**Table of lattice parameter c and lattice parameter b for crystals of space group Cmc2_1 that contain fluorine**

Below are the lattice parameter c and lattice parameter b of 7 crystals of space group Cmc2_1 that contain fluorine. The calculations used PBE as implemented in VASP.

```
crystal   c (Å)    b (Å)
BaZnF4    5.949  14.9308
CaMgF4    5.444  14.7831
LaTaN2F2  6.195  15.0807
BaCuF4    5.806  14.6529
BaNiF4    5.880  14.7553
BaMnF4    6.044  15.3923
SrMgF4    5.697  14.7382
```

BaMnF4 has the largest lattice parameter b in the table, 15.3923 Å, and BaCuF4 has the smallest lattice parameter b, 14.6529 Å. There is a tendency for the lattice parameter c to be larger when the lattice parameter b is larger. CaMgF4 and BaCuF4 go against this tendency. CaMgF4 has the larger lattice parameter b (14.7831 Å against 14.6529 Å), yet its lattice parameter c is smaller: 5.444 Å against 5.806 Å.